Calculated maximum zone-centre phonon frequency without LO shift and elastic constant C44 for crystals that contain zirconium

Calculations with PBE in Quantum ESPRESSO supplied the maximum zone-centre phonon frequency without LO shift and elastic constant C44 shown for the 9 crystals that contain zirconium in this table. The mean atomic mass needs no calculation of this kind, since it is fixed by the formula of each crystal. It should be kept in mind that calculations like these cannot tell whether all of the crystals are realisable, and some have never been made.

| crystal | structure | max. phonon at Γ, no LO shift (cm⁻¹) | C44 (GPa) | mean atomic mass (u) |
|---|---|---|---|---|
| Sr2ZrPbO6 | P4/mmm | 743.86 | 59.84 | 57 |
| ZrTiPb2O6 | P4/mmm | 707.98 | 77.06 | 65 |
| ZrHfO4 | P-4m2 | 636.68 | 5.21 | 56 |
| ZrNiF6 | Fm-3m | 636.06 | 17.68 | 33 |
| Zr2HfN3 | P-3m1 | 509.34 | 183.44 | 67 |
| ZrRu3C | Pm-3m | 507.75 | 142.90 | 81 |
| BaZrO3 | cubic perovskite | 468.94 | 84.39 | 55 |
| Mg2ZrTiS6 | R3 | 347.61 | 29.08 | 38 |
| ZrCoAs | half-Heusler | 245.22 | 77.06 | 75 |

The mean atomic mass and the elastic constant C44 move largely in step, and a higher elastic constant C44 is found mostly among the crystals whose mean atomic mass is higher. Compare Sr2ZrPbO6 with BaZrO3. The former has the higher mean atomic mass, 57 u against 55 u, but its elastic constant C44 is lower, 59.84 GPa against 84.39 GPa. The crystals ZrHfO4 and BaZrO3 have nearly the same mean atomic mass, 56 u and 55 u, but their elastic constant C44 differs clearly, at 5.21 GPa and 84.39 GPa. The highest elastic constant C44 in the set belongs to Zr2HfN3 (183.44 GPa), and the lowest belongs to ZrHfO4 (5.21 GPa).